The table below lists the minimum direct gaps of 6 crystals that contain tellurium, calculated with DD-RSH-CAM in the unnamed code. The geometries are taken from an earlier relaxation carried out with r2SCAN. Mean atomic masses are listed for reference. They follow from the formulas rather than from the calculations.

| crystal | structure | mean atomic mass (u) | minimum direct gap (eV) |
|---|---|---|---|
| CdTe | R3m | 120.0 | 1.8 |
| Al2TeSe4 | I4/m | 71.1 | 2.8 |
| MgCdTe2 | I-42d | 98.0 | 2.8 |
| TeSeO6 | R-3 | 37.8 | 3.6 |
| TeSO6 | R-3 | 32.0 | 4.2 |
| WTeO6 | R-3 | 50.9 | 4.7 |

Sorting the table by minimum direct gap shows the mean atomic mass changing in the opposite direction in most cases, if not in all. Compare WTeO6 with TeSeO6. The former has the larger minimum direct gap, 4.7 eV against 3.6 eV, but its mean atomic mass is higher, 50.9 u against 37.8 u.

At 4.7 eV, the minimum direct gap of WTeO6 is the largest listed, whereas that of CdTe, at 1.8 eV, is the smallest. Separating out the 3 crystals that contain oxygen gives a mean minimum direct gap of 4.2 eV for that group and 2.5 eV for the remainder.